**Point defects in crystals that contain palladium: calculated defect formation energy, maximum shift of a host atom and outward shift of the neighbours**

The table below lists the defect formation energy, maximum shift of a host atom and outward shift of the neighbours of 8 point defects in crystals that contain palladium. All values were calculated with MACE-MPA-0 in MACE.

```
crystal   crystal structure                                                defect  defect formation energy (eV)  max. shift of a host atom (Å)  mean outward shift of neighbours (Å)
NiPdSi                P-62m  Si vacancy (next to 6 Ni and 3 Pd), cell of 26 atoms                         2.930                           0.06                                 -0.03
Na2PdC2               P-3m1                           C vacancy, cell of 29 atoms                         2.636                           1.04                                 -0.93
CoPd                   R-3m                          Pd vacancy, cell of 31 atoms                         1.771                           0.10                                 -0.07
AuPd                   R-3m                          Au vacancy, cell of 31 atoms                         0.931                           0.07                                 -0.05
Ca2Pd3Ge               R-3m                   Pd-on-Ge antisite, cell of 24 atoms                         0.301                           0.13                                  0.09
PdPt2             CdI2 type                   Pt-on-Pd antisite, cell of 27 atoms                         0.058                           0.01                                  0.00
LiPd2Sb             Heusler                   Li-on-Pd antisite, cell of 32 atoms                        -0.016                           0.03                                  0.02
Au3Pd            Cu3Au type                   Au-on-Pd antisite, cell of 32 atoms                        -0.041                           0.02                                  0.02
```

On the whole, the defect formation energy decreased as the outward shift of the neighbours increased, so that crystals with a larger outward shift of the neighbours mostly had a lower defect formation energy. This did not hold for the Si vacancy in NiPdSi and the Pd vacancy in CoPd. The outward shift of the neighbours of the Si vacancy in NiPdSi, -0.03 Å, exceeded that of the Pd vacancy in CoPd, -0.07 Å, but the defect formation energy of the Si vacancy in NiPdSi was higher, at 2.930 eV against 1.771 eV.

The defects carried no charge, and their energies were referenced to the pure elements as the source and sink of atoms.